## Minimum direct gaps of crystals of three elements

This table gives calculated values of the minimum direct gaps for 12 crystals of three elements. The calculations used HSE06@PBE as implemented in GPAW 26.7.0. Structural relaxation was done beforehand with PBEsol, a different method from that of the calculations themselves. Mean atomic masses are given for reference. They follow from the chemical formulas and are not results of the calculations.

| crystal | minimum direct gap (eV) | mean atomic mass (u) |
|---|---|---|
| Mg2AsCl (P3m1) | 2.0 | 40 |
| MgZn2Se3 (Imm2) | 2.7 | 65 |
| HfSnS4 (I-4) | 2.8 | 71 |
| NaSbO3 (Pnma) | 2.8 | 39 |
| LiSbO2 (C2/c) | 3.0 | 40 |
| MgZnO2 (Ima2) | 3.6 | 30 |
| SnSiO4 (C2/c) | 4.4 | 35 |
| Rb2CaH4 (I4/mmm) | 4.5 | 31 |
| Cs3GaO3 (C2/m) | 4.5 | 74 |
| SrICl (half-Heusler) | 5.3 | 83 |
| SrHfO3 (I4/mcm) | 6.0 | 63 |
| Mg4Ta2O9 (P3c1) | 6.3 | 40 |

Knowing the mean atomic mass of a crystal in this table says little about its minimum direct gap. The minimum direct gap ranges from 2.0 eV for Mg2AsCl to 6.3 eV for Mg4Ta2O9.